A comparison of lattice parameter c, static permittivity, longitudinal speed of sound and Poisson's ratio across crystals of space group I4mm that contain chlorine

The table below lists the lattice parameter c, static permittivity, longitudinal speed of sound and Poisson's ratio of 6 crystals of space group I4mm that contain chlorine, all calculated with PBEsol in VASP.

```
crystal	c (Å)	static relative permittivity	longitudinal speed of sound (km/s)	Poisson's ratio
Cs2SnBrCl5	10.322	6.4	2.3	0.2648
Cs2SnBr5Cl	10.779	6.9	2.1	0.2639
Cs2TeBr5Cl	10.832	8.6	2.1	0.2636
Cs2TeBrCl5	10.437	7.8	2.3	0.2621
Sr4H4BrCl3	13.904	9.1	4.4	0.2563
Sr4H4Br3Cl	14.221	9.4	4.0	0.2546
```

In most cases, a crystal with a higher Poisson's ratio than another has a lower longitudinal speed of sound. Among the departures from this tendency is Cs2SnBrCl5. Its Poisson's ratio of 0.2648 exceeds the 0.2636 of Cs2TeBr5Cl, whereas its longitudinal speed of sound (2.3 km/s) is higher than the 2.1 km/s found for Cs2TeBr5Cl.